For 16 crystals that contain potassium, the band gap and effective electron mass were calculated with PBEsol using SIESTA 5.4.2, and the results are collected in the table below. The mean atomic mass is not a calculated result but follows directly from the chemical formula.

```
crystal                   mean atomic mass (u)  band gap (eV)  electron mass (mₑ)
RbKCd2F6 (P4/mmm)                         46.3          3.073                0.43
RbKI2O8 (R-3m)                            42.2          2.597                0.76
K2InAgF6 (Fm-3m)                          41.5          1.375                0.48
K2La2SiC3O12 (Pm)                         30.6          3.263                1.04
K2SnF6 (Fm-3m)                            34.5          5.101                0.71
KLaSi2O6 (Pmn2_1)                         33.0          2.699                0.54
KNaI2O8 (R-3m)                            37.0          2.335                0.60
KYTe2 (R-3m)                              95.8          1.135                0.45
KMgH3 (cubic perovskite)                  13.3          2.260                0.38
K2PtI6 (P4/mnc)                          115.0          0.696                0.47
K4ZnAs2 (R-3m)                            53.1          0.779                0.22
K5Sr2P3 (I4/mmm)                          46.4          0.515                0.19
K4SnO4 (P-1)                              37.7          2.467                0.45
KAu3Se2 (P-3m1)                          131.3          0.950                0.24
KCuTe (P4/nmm)                            76.7          0.898                0.13
K3NaCr2O8 (P-3m1)                         26.6          3.009                4.63
```

In terms of band gap, K2SnF6 (5.101 eV) and K5Sr2P3 (0.515 eV) mark the two ends of the range. There is a general tendency for the effective electron mass to be larger where the band gap is larger, although the pattern is not strict. RbKCd2F6 and KNaI2O8 illustrate an exception: the band gap of RbKCd2F6 (3.073 eV) is larger than that of KNaI2O8 (2.335 eV), but the effective electron mass of RbKCd2F6 (0.43 mₑ) is smaller than that of KNaI2O8 (0.60 mₑ). If the table is divided according to whether the crystals contain fluorine, the 3 that do have a mean band gap of 3.183 eV and the rest 1.816 eV.